The density and bulk modulus of crystals that contain aluminium

The table below gives the density and bulk modulus of 14 crystals that contain aluminium, calculated with PBEsol in the unnamed code.

```
crystal      structure  density (g/cm³)  bulk modulus (GPa)
Al2TeS2         I4_1md            3.281                27.9
Al3GaInBP6          Cm            3.286                88.2
SrAl2Ge2O8         P-3            3.628                88.3
Al5InAsN5         P3m1            4.268               138.0
LiAlCd2Se4       I-42m            4.692                44.1
AlIn4As3P2       I-4m2            4.956                63.1
AlGaO3            R-3c            5.208               198.7
Al2In2BiAs3         Pm            5.407                55.1
Ti2AlRu        Heusler            6.244               170.8
AlNi2Mo        Heusler            8.004               217.1
TaAl2             Cmmm            8.221               145.1
Lu6AlGaO12         R-3            8.919               170.5
Al2Pt           I4/mmm            9.226               157.2
Ta6AlNi           Pm-3           14.726               202.2
```

Of the crystals listed, AlNi2Mo has the highest bulk modulus (217.1 GPa) and Al2TeS2 the lowest bulk modulus (27.9 GPa). Where the bulk modulus is higher, the density is generally higher too.

The tendency does not hold for Al5InAsN5 and Al2In2BiAs3. Here the crystal with the higher bulk modulus, Al5InAsN5 (138.0 GPa against 55.1 GPa), has the lower density (4.268 g/cm³ against 5.407 g/cm³). Another exception is found for AlGaO3 and TaAl2. Of the two, AlGaO3 has the higher bulk modulus, at 198.7 GPa against 145.1 GPa, but its density (5.208 g/cm³) is lower than that of TaAl2 (8.221 g/cm³).